### Sheets that contain tellurium: mean nearest-neighbour distance and energy above the bulk

Listed here are 8 sheets that contain tellurium with their mean nearest-neighbour distance and energy above the bulk, calculated with PBE+D3(BJ) in VASP 6.6.1.

| crystal | form | mean nearest-neighbour distance (Å) | energy above the bulk (J/m²) |
|---|---|---|---|
| ZnSiGe2Te2 | 2 layers | 2.50 | 0.673 |
| Pt4TeSe7 | single layer | 2.53 | 0.752 |
| InSb3Te6 | 2 layers | 2.99 | 0.478 |
| TaTeS | 3 layers | 2.58 | 0.659 |
| HfTaTe2Se2 | 2 layers | 2.68 | 0.580 |
| In2BiSbTe6 | single layer | 2.97 | 0.442 |
| InBiSb2Te6 | 2 layers | 3.00 | 0.466 |
| BiSb3Te6 | 3 layers | 3.03 | 0.455 |

The mean nearest-neighbour distance tends to fall as the energy above the bulk rises. An exception is InBiSb2Te6. Its energy above the bulk is higher than that of In2BiSbTe6 (0.466 J/m² against 0.442 J/m²), but its mean nearest-neighbour distance is larger: 3.00 Å against 2.97 Å. The highest energy above the bulk in the table is that of Pt4TeSe7, 0.752 J/m². The lowest is that of In2BiSbTe6, 0.442 J/m².